We use SIESTA to calculate, with AM05, the density of states near the Fermi level and work function of 8 films that contain copper. The table collects the results. PBE supplies the relaxed structures on which these calculations rest.

| crystal | crystal structure | film | DOS within 0.2 eV of the Fermi level (states/eV per atom) | work function (eV) |
|---|---|---|---|---|
| Al2Cu2Pt(001) | – | 13 Å, Cu at the surface | 0.286 | 3.5 |
| Al6Cu4Ag2Pt3(001) | – | 13 Å, Ag at the surface | 0.313 | 3.3 |
| Cu3AgPt(11-20) | R3m | 5.5 Å | 0.380 | 4.2 |
| CuSn4(110) | Ccce | 11.4 Å | 0.460 | 4.0 |
| AlNiCu(010) | Cm | 8.2 Å | 0.566 | 4.0 |
| Al6Co2Cu4Pt3(001) | – | 13 Å, Co at the surface | 0.662 | 3.9 |
| CuO(101) | – | 8 Å, O at the surface | 0.700 | 5.4 |
| CoNiCuMo(100) | I-4m2 | 5.4 Å | 1.348 | 4.3 |

Where the density of states near the Fermi level is higher, the work function tends to be larger too. The tendency fails for Al6Co2Cu4Pt3(001) against Cu3AgPt(11-20): the density of states near the Fermi level of Al6Co2Cu4Pt3(001) is higher (0.662 states/eV per atom versus 0.380 states/eV per atom), and still its work function is smaller (3.9 eV versus 4.2 eV). On average, the work function is 3.7 eV for the 4 crystals that contain aluminium and 4.5 eV for the others. We find the largest work function for CuO(101), at 5.4 eV, and the smallest work function for Al6Cu4Ag2Pt3(001), at 3.3 eV.